**Point defects in crystals that contain tin compared by change in volume per atom and distance to the site's neighbours**

For 15 point defects in crystals that contain tin, the change in volume per atom and distance to the site's neighbours were calculated with r2SCAN in the unnamed plane-wave code, and the results are collected below.

```
crystal    crystal structure                      defect  change in volume (%)  mean distance to neighbours (Å)
Si9Sn                    R3m  Al-doped, cell of 40 atoms                 −1.11                            2.418
SnS                     Pnma  Na-doped, cell of 32 atoms                 −2.26                            2.803
AuSn               NiAs type  Ni-doped, cell of 32 atoms                 −2.13                            2.703
SiSn                     R3m   B-doped, cell of 30 atoms                 −2.67                            2.321
Si3Sn                  P-4m2                      10% In                 −0.03                            2.558
Si7Sn5                    Cm                    4.76% As                  0.38                            2.681
CuAuSn2                 P312                    11.1% Ag                  1.13                            2.867
Zn3Ag3Sn2               Pmm2  Al-doped, cell of 32 atoms                 −2.52                            2.854
Ti2Sn               P6_3/mmc                    12.5% Sb                 −0.10                            2.924
ZnAg2SnS4              I-42m  Pb-doped, cell of 32 atoms                  0.78                            2.535
Si3Sn2                  R-3m  Sb-doped, cell of 30 atoms                  0.03                            2.719
SnTe               rock salt  Ge-doped, cell of 32 atoms                 −2.61                            2.926
Si5Sn3                  Pmm2  Ga-doped, cell of 32 atoms                 −1.51                            2.422
Ba5Ga5Sn               P-6m2  Sr-doped, cell of 33 atoms                 −0.82                            3.546
Si2GeSn                P-4m2                    6.25% Al                  0.54                            2.549
```

At 1.13 %, the change in volume per atom of CuAuSn2 with 11.1% Ag is the largest in the table. At the other end stands B-doped SiSn, whose change in volume per atom of −2.67 % is the smallest. Sorting the crystals by change in volume per atom leaves their distance to the site's neighbours without any recognisable pattern.